Computed maximum shift of a host atom, defect formation energy and outward shift of the neighbours for a set of point defects in crystals that contain nitrogen

The table lists the maximum shift of a host atom, defect formation energy and outward shift of the neighbours of 7 point defects in crystals that contain nitrogen, calculated with SevenNet-0 in SevenNet 0.13.0.

| crystal | crystal structure | defect | max. shift of a host atom (Å) | defect formation energy (eV) | mean outward shift of neighbours (Å) |
|---|---|---|---|---|---|
| W6MoN7 | Cm | N vacancy (site 4 of 7), cell of 41 atoms | 0.123 | 0.942 | 0.0 |
| Fe3N | P6_322 | N vacancy, cell of 23 atoms | 0.071 | 1.017 | −0.1 |
| Sc3GaIn3N7 | R3m | N vacancy (site 2 of 7), cell of 41 atoms | 0.142 | 1.121 | 0.0 |
| Ba2Zr2N3F3 | P-4m2 | N vacancy (6-fold site), cell of 29 atoms | 0.185 | 4.170 | 0.2 |
| ScAlN2 | R3m | N vacancy (next to 1 Al and 3 Sc), cell of 27 atoms | 0.220 | 4.306 | 0.1 |
| GaAlN2 | Cm | N vacancy (site 3 of 6), cell of 23 atoms | 0.291 | 5.857 | −0.1 |
| Si3N4 | Fd-3m | Si vacancy (4-fold site), cell of 27 atoms | 0.216 | 7.015 | 0.2 |

The largest maximum shift of a host atom here belongs to the N vacancy in GaAlN2 (0.291 Å), and the smallest to the N vacancy in Fe3N (0.071 Å). Crystals with a larger maximum shift of a host atom generally have a higher defect formation energy as well, though not without exception. The tendency does not hold for the N vacancy in W6MoN7 and the N vacancy in Fe3N. Although the N vacancy in W6MoN7 has a larger maximum shift of a host atom (0.123 Å, against 0.071 Å for the N vacancy in Fe3N), its defect formation energy of 0.942 eV is lower than the 1.017 eV of the N vacancy in Fe3N. The N vacancy in ScAlN2 and the Si vacancy in Si3N4 have almost the same maximum shift of a host atom (0.220 Å and 0.216 Å) but clearly different values of defect formation energy (4.306 eV and 7.015 eV).

Only neutral defects are considered, and the pure elements serve as the source and sink of atoms for their energies.